The median optical transition energy, density and extinction coefficient at 589 nm of 6 crystals of space group Cc were calculated with r2SCAN, using VASP, and are given in the table.

```
crystal	median optical transition energy (eV)	density (g/cm³)	extinction coefficient at 589 nm
Al2TeSeS	6.061	3.567	0.000
Ga2S3	6.497	3.574	0.000
AlGaTeSeS	5.758	4.066	0.000
In2S3	5.971	4.107	0.020
GaInS3	6.230	3.797	0.055
Cu2SiSe3	3.871	5.247	0.785
```

The density of Cu2SiSe3, 5.247 g/cm³, is the highest in the table. That of Al2TeSeS, 3.567 g/cm³, is the lowest. Density tends to be lower where median optical transition energy is higher. Compare Ga2S3 and Al2TeSeS. Ga2S3 has a higher median optical transition energy (6.497 eV vs 6.061 eV), but its density is higher: 3.574 g/cm³ vs 3.567 g/cm³.